SIESTA calculations at the LDA level gave the maximum atomic spin moment and maximum gap near the Fermi level of the 16 point defects in crystals that contain scandium listed here. All calculations use structures relaxed earlier with PBE.

```
crystal,crystal structure,defect,max. spin moment of an atom (μB),max. gap near the Fermi level (eV)
ScAlO3,R3c,"Cd-doped, cell of 40 atoms",0.10,4.20
Sc2Si2O7,C2/m,"Ga-doped, cell of 33 atoms",0.39,4.01
ScHO2,Pnma,"Sc vacancy, cell of 31 atoms",0.62,3.34
ScAl2InO6,R3,"In vacancy, cell of 39 atoms",0.46,3.11
ScTaSi2O8,I-4m2,"Ta vacancy, cell of 47 atoms",0.41,3.03
ScInO3,R32,"Sc vacancy, cell of 39 atoms",0.46,2.57
Sc2O3,C2/m,"N-doped, cell of 30 atoms",0.70,2.28
ScAl4InN6,Cm,8.33% Cd,0.34,2.27
ScGaIn2O6,R3,"Sr-doped, cell of 40 atoms",0.10,1.84
Sc3Al2InN6,P3m1,"Hg-doped, cell of 36 atoms",0.14,1.74
ScIn3O6,R3,"In vacancy (site 1 of 3), cell of 29 atoms",0.52,1.73
Sc3AlGa2N6,Cm,"C-doped, cell of 36 atoms",0.35,1.62
ScAlN2,P3m1,"N vacancy (next to 3 Al and 1 Sc), cell of 35 atoms",0.26,1.47
ScAlGa2N4,P-42m,"Ga interstitial, cell of 33 atoms",0.15,0.83
ScN,rock salt,"Sc vacancy, cell of 31 atoms",0.10,0.27
Sc2MnSe4,I4_1/amd,"Zn-doped, cell of 28 atoms",4.31,0.25
```

Knowing the maximum atomic spin moment of a crystal in this table says little about its maximum gap near the Fermi level.